Calculated maximum atomic spin moment and gap between filled and empty levels of point defects in crystals that contain oxygen

We report here the maximum atomic spin moment and gap between filled and empty levels of 18 point defects in crystals that contain oxygen. Each value comes from a PBE+D3(BJ) calculation run in CP2K. Before these calculations, all structures were relaxed with PBEsol.

| crystal | crystal structure | defect | max. spin moment of an atom (μB) | gap between filled and empty levels (eV) |
|---|---|---|---|---|
| RbNaH2O2 | Pm | N-doped, cell of 36 atoms | 0.98 | 1.1 |
| LiIO3 | P6_3 | 5.56% N | 0.87 | 0.8 |
| Mg3Al2O6 | R3m | 5.56% N | 0.85 | 0.7 |
| LiAlO2 | P4_12_12 | Al vacancy, cell of 31 atoms | 0.70 | 0.5 |
| Al3GaO6 | R3 | 8.33% Sn | 0.69 | 0.0 |
| LuAl3O6 | R3 | Ge-doped, cell of 40 atoms | 0.57 | 0.5 |
| Al3InO6 | R3 | Pb-doped, cell of 40 atoms | 0.43 | 0.0 |
| Sn3PbO4 | – | Sn vacancy (site 1 of 2), sheet, cell of 31 atoms | 0.43 | 0.4 |
| CdSeO3 | Pnma | 12.5% Sb | 0.42 | 0.5 |
| ZnCdO2 | P3m1 | N-doped, cell of 36 atoms | 0.41 | 0.0 |
| AlAsN2O | Cc | Hg-doped, cell of 30 atoms | 0.40 | 0.3 |
| Mg4Zn3O7 | Cm | Zn vacancy (site 3 of 3), cell of 27 atoms | 0.33 | 0.0 |
| GaInCu2O4 | P-3m1 | Ga vacancy, cell of 31 atoms | 0.23 | 0.0 |
| MgZnO2 | R-3m | Mg vacancy, +2.4% biaxial strain in the (0001) plane, cell of 27 atoms | 0.20 | 0.0 |
| Ga2O3 | C2/m | 8.33% Hg | 0.19 | 0.2 |
| KLaO2 | R-3m | K vacancy, cell of 27 atoms | 0.12 | 0.0 |
| LuAlGa2O6 | R3 | Mg-doped, cell of 40 atoms | 0.09 | 0.0 |
| MgZnCdO3 | P3m1 | Cd vacancy (site 1 of 2), cell of 35 atoms | 0.00 | 0.0 |

Among these crystals, N-doped RbNaH2O2 has the largest maximum atomic spin moment (0.98 μB), while the Cd vacancy in MgZnCdO3 has the smallest (0.00 μB). There is a general tendency for the gap between filled and empty levels to be larger in crystals whose maximum atomic spin moment is larger. An exception is found in Al3GaO6 with 8.33% Sn and Hg-doped AlAsN2O. The maximum atomic spin moment is 0.69 μB for Al3GaO6 with 8.33% Sn and 0.40 μB for Hg-doped AlAsN2O, so Al3GaO6 with 8.33% Sn has the larger maximum atomic spin moment, while its gap between filled and empty levels, 0.0 eV, is smaller than that of Hg-doped AlAsN2O, 0.3 eV.